We used VASP with PBEsol to calculate the volume per atom, bulk modulus, minimum optical phonon frequency and minimum direct gap of 15 crystals that contain gallium. The table shows what came out.

```
crystal      structure  volume per atom (Å³)  bulk modulus (GPa)  min. optical phonon at Γ (cm⁻¹)  minimum direct gap (eV)
GaIn3H12          R-3m                15.546                  27                               42                     1.80
Cs2GaAgF6        Fm-3m                16.760                  52                               73                     2.50
Al3GaSb3P           Cm                26.710                  59                               46                     0.37
Al3GaSb2As2         Pm                25.884                  61                               48                     0.30
Ga2In3P5          Imm2                23.143                  73                               59                     0.85
AlGaIn3P5         Imm2                23.216                  74                               56                     1.08
Al2GaAs2P           Cm                21.978                  76                               84                     1.49
Al3Ga2As3P2         Cm                21.772                  77                               83                     1.67
Al2GaIn2P5          Cm                22.215                  78                               62                     1.61
AlGaInP3            Cm                21.829                  79                               80                     1.59
Ga3InCd2O8        R-3m                12.063                 160                              107                     1.40
Ga2CuAgO4        P-6m2                11.437                 161                               47                     1.12
ScGaO3             R32                10.680                 200                              171                     3.89
GaB2PN2          I-4m2                 9.540                 214                              220                     0.80
TaGaO4        I4_1/amd                11.037                 248                              110                     3.69
```

The minimum optical phonon frequency ranges from 42 cm⁻¹ for GaIn3H12 up to 220 cm⁻¹ for GaB2PN2. When we compare the minimum optical phonon frequency with the bulk modulus, we see that a higher minimum optical phonon frequency usually comes with a higher bulk modulus. This does not hold for Cs2GaAgF6 and Ga2CuAgO4, though: the minimum optical phonon frequency of Cs2GaAgF6 is higher (73 cm⁻¹ compared with 47 cm⁻¹), yet its bulk modulus is lower than that of Ga2CuAgO4 (52 GPa compared with 161 GPa). Keep in mind that these calculations cannot show whether every one of these crystals can be made. Some are only known on paper.